Computed effective electron mass, lattice parameter a and refractive index of crystals of space group Fm-3m that contain fluorine

The table lists 14 crystals of space group Fm-3m that contain fluorine with their effective electron mass, lattice parameter a and refractive index, calculated with PBEsol in Quantum ESPRESSO. The mean atomic mass was obtained from the chemical formula rather than from the calculations.

| crystal | electron mass (mₑ) | a (Å) | long-wavelength refractive index | mean atomic mass (u) |
|---|---|---|---|---|
| Cs2RbInF6 | 0.50 | 9.4193 | 1.51 | 58.01 |
| Cs2SnF6 | 0.72 | 9.1336 | 1.46 | 55.39 |
| KSbF6 | 1.14 | 9.0640 | 1.29 | 34.36 |
| Cs2InAgF6 | 0.42 | 9.0052 | 1.65 | 60.25 |
| Rb2InAgF6 | 0.45 | 8.8936 | 1.60 | 50.76 |
| RbKCd2F6 | 0.43 | 8.8105 | 1.55 | 46.34 |
| NaBiF6 | 1.10 | 8.6409 | 1.38 | 43.24 |
| NaSbF6 | 0.91 | 8.4272 | 1.32 | 32.34 |
| Cs2MgZnF6 | 0.48 | 8.3697 | 1.62 | 46.95 |
| NaAsF6 | 0.96 | 8.1579 | 1.32 | 26.49 |
| RbKMg2F6 | 0.49 | 8.0517 | 1.48 | 28.72 |
| K2MgZnF6 | 0.51 | 8.0336 | 1.49 | 28.19 |
| NaPF6 | 0.67 | 7.8721 | 1.29 | 20.99 |
| Ag2SiF6 | 0.47 | 7.6501 | 1.64 | 39.76 |

A mean refractive index of 1.63 holds for the 3 crystals that contain silver, against 1.43 for the rest. A larger effective electron mass tends to go with a lower refractive index in this table. For NaBiF6 and NaPF6, the effective electron mass is 1.10 mₑ and 0.67 mₑ, and the refractive index is 1.38 and 1.29. Here the crystal with the larger effective electron mass has the higher refractive index, against the tendency.